Computed values for point defects in crystals that contain thorium: substitution energy and maximum atomic spin moment

Using PBEsol as implemented in the unnamed code, the substitution energy and maximum atomic spin moment were computed for 7 point defects in crystals that contain thorium. The table summarizes these values.

```json
[
  {"crystal": "ThRu2", "crystal structure": "I4_1/amd", "defect": "Co-doped, +1% biaxial strain in the (001) plane, cell of 24 atoms", "substitution energy (eV)": 0.03, "max. spin moment of an atom (μB)": 0.7},
  {"crystal": "ThReB4", "crystal structure": "Cmmm", "defect": "Fe-doped, cell of 24 atoms", "substitution energy (eV)": 0.17, "max. spin moment of an atom (μB)": 0.0},
  {"crystal": "ThWB4", "crystal structure": "Cmmm", "defect": "Fe-doped, cell of 24 atoms", "substitution energy (eV)": 0.54, "max. spin moment of an atom (μB)": 1.8},
  {"crystal": "ThCr2Si2", "crystal structure": "I4/mmm", "defect": "Ta-doped, cell of 25 atoms", "substitution energy (eV)": 2.55, "max. spin moment of an atom (μB)": 1.8},
  {"crystal": "Th2BrN2Cl", "crystal structure": "P2_1/m", "defect": "Te-doped, cell of 24 atoms", "substitution energy (eV)": 2.81, "max. spin moment of an atom (μB)": 0.3},
  {"crystal": "ThTi2O6", "crystal structure": "C2/c", "defect": "Mn-doped, cell of 36 atoms", "substitution energy (eV)": 4.19, "max. spin moment of an atom (μB)": 2.3},
  {"crystal": "ThO2", "crystal structure": "fluorite", "defect": "N-doped, cell of 24 atoms", "substitution energy (eV)": 5.77, "max. spin moment of an atom (μB)": 0.5}
]
```

In this set, Mn-doped ThTi2O6 stands at the top in maximum atomic spin moment, with 2.3 μB, and Fe-doped ThReB4 at the bottom, with 0.0 μB. Knowing the maximum atomic spin moment of a crystal in this table does not allow a reliable guess at its substitution energy.

The defects are neutral, and their energies refer to atoms exchanged with the pure elements.